A look at density and volume per atom in crystals of three elements

What follows are the calculated density and volume per atom of 19 crystals of three elements. The method was PBEsol, and the program was VASP. The calculations did not produce the mean atomic mass. It follows from the formula of each crystal.

| crystal | density (g/cm³) | volume per atom (Å³) | mean atomic mass (u) |
|---|---|---|---|
| AlBH6 (P4/mmm) | 1.88 | 4.85 | 5 |
| GeSnH6 (I4/m) | 3.12 | 13.14 | 25 |
| SrAlSi (P-6m2) | 3.27 | 24.15 | 48 |
| AlGa2P3 (P3m1) | 3.55 | 20.23 | 43 |
| NaInH4 (F-43m) | 4.04 | 9.73 | 24 |
| Al7GaO12 (P1) | 4.30 | 8.70 | 23 |
| NaScSe2 (P4/mmm) | 4.42 | 21.23 | 56 |
| HgPbBr6 (Fm-3m) | 4.43 | 41.56 | 111 |
| GaIn3P4 (P-43m) | 4.65 | 24.00 | 67 |
| ScAl2As3 (Immm) | 4.74 | 18.90 | 54 |
| LiTlS2 (P-4m2) | 4.94 | 23.16 | 69 |
| SrZrO3 (cubic perovskite) | 5.34 | 14.11 | 45 |
| Ga3AlN4 (Cmc2_1) | 5.45 | 11.13 | 37 |
| Ga2InN3 (Cmmm) | 6.29 | 13.04 | 49 |
| GeSb4Te7 (P-3m1) | 6.58 | 30.53 | 121 |
| TlHO4 (F-43m) | 7.13 | 10.46 | 45 |
| ZrGeTe (P4/nmm) | 7.65 | 21.09 | 97 |
| BaPd2As2 (P4/mmm) | 7.84 | 21.18 | 100 |
| NbReMo (Fmm2) | 13.24 | 15.68 | 125 |

There is a clear tendency here. The mean atomic mass is usually higher when the volume per atom is larger. SrAlSi and NbReMo break the pattern. The volume per atom of SrAlSi, 24.15 Å³, is larger than the 15.68 Å³ of NbReMo. Even so, its mean atomic mass is lower: 48 u against 125 u. The volume per atom spans a range from 4.85 Å³ for AlBH6 to 41.56 Å³ for HgPbBr6. Among the crystals, 4 contain hydrogen. Their mean volume per atom is 9.54 Å³, compared with 20.58 Å³ for the others.